Computed Poisson's ratio, bulk modulus and volume per atom for crystals that contain aluminium

Calculations with PET-OMAD-S in UPET gave the Poisson's ratio, bulk modulus and volume per atom of 11 crystals that contain aluminium, which are collected in the table below.

```json
[
  {"crystal": "Al3Rh2Ru", "structure": "P-3m1", "Poisson's ratio": 0.260, "bulk modulus (GPa)": 195.48, "volume per atom (Å³)": 13.1},
  {"crystal": "Sc4Al3GaN8", "structure": "Pm", "Poisson's ratio": 0.214, "bulk modulus (GPa)": 214.09, "volume per atom (Å³)": 10.0},
  {"crystal": "AlGa2Ag3S6", "structure": "P31m", "Poisson's ratio": 0.355, "bulk modulus (GPa)": 82.33, "volume per atom (Å³)": 18.2},
  {"crystal": "AlIn4Sb5", "structure": "Imm2", "Poisson's ratio": 0.282, "bulk modulus (GPa)": 41.17, "volume per atom (Å³)": 33.4},
  {"crystal": "Al2GaSbAs2", "structure": "Cm", "Poisson's ratio": 0.258, "bulk modulus (GPa)": 59.34, "volume per atom (Å³)": 24.8},
  {"crystal": "AlGaBSb3", "structure": "Imm2", "Poisson's ratio": 0.275, "bulk modulus (GPa)": 61.20, "volume per atom (Å³)": 24.8},
  {"crystal": "Y2Sc3Al3InN9", "structure": "P31m", "Poisson's ratio": 0.240, "bulk modulus (GPa)": 200.21, "volume per atom (Å³)": 11.0},
  {"crystal": "AlIn2Sb2P", "structure": "Cm", "Poisson's ratio": 0.299, "bulk modulus (GPa)": 51.51, "volume per atom (Å³)": 29.1},
  {"crystal": "AlAgSe2", "structure": "I-42d", "Poisson's ratio": 0.392, "bulk modulus (GPa)": 59.19, "volume per atom (Å³)": 24.1},
  {"crystal": "AlSb3As3P", "structure": "Pm", "Poisson's ratio": 0.280, "bulk modulus (GPa)": 48.72, "volume per atom (Å³)": 23.0},
  {"crystal": "Al4C3", "structure": "R-3m", "Poisson's ratio": 0.232, "bulk modulus (GPa)": 161.57, "volume per atom (Å³)": 11.5}
]
```

The volume per atom and the bulk modulus generally moved in opposite directions: a larger volume per atom mostly went with a lower bulk modulus. This tendency did not hold for Al2GaSbAs2 and AlSb3As3P. Although Al2GaSbAs2 had the larger volume per atom (24.8 Å³ against 23.0 Å³), its bulk modulus of 59.34 GPa was higher than the 48.72 GPa of AlSb3As3P.

The bulk modulus ranged from 41.17 GPa for AlIn4Sb5 to 214.09 GPa for Sc4Al3GaN8. The 5 crystals that contain antimony had a mean bulk modulus of 52.39 GPa, compared with 152.15 GPa for the others.